**Sheets that contain iodine: mean nearest-neighbour distance and band gap**

Using VASP, the mean nearest-neighbour distance and band gap were calculated at the PBEsol level for 8 sheets that contain iodine, and the values are summarised in the following table.

<table>
<tr><th>crystal</th><th>mean nearest-neighbour distance (Å)</th><th>band gap (eV)</th></tr>
<tr><td>CoICl</td><td>2.50</td><td>0.00</td></tr>
<tr><td>CoI2</td><td>2.61</td><td>0.00</td></tr>
<tr><td>Zn6P3I2Cl</td><td>2.37</td><td>0.73</td></tr>
<tr><td>GeSnI2F2</td><td>2.66</td><td>1.38</td></tr>
<tr><td>Rh3IrAs4I4</td><td>2.53</td><td>0.00</td></tr>
<tr><td>Sn2Pb2P2IBr</td><td>2.71</td><td>0.76</td></tr>
<tr><td>CrCoS2I2</td><td>2.39</td><td>0.00</td></tr>
<tr><td>Pb3I5Cl</td><td>3.07</td><td>2.52</td></tr>
</table>

Broadly speaking, the mean nearest-neighbour distance follows the band gap: where one is larger, the other is usually larger. This tendency is not without exceptions. Zn6P3I2Cl has a larger band gap than CoI2 (0.73 eV against 0.00 eV), yet its mean nearest-neighbour distance is smaller (2.37 Å against 2.61 Å).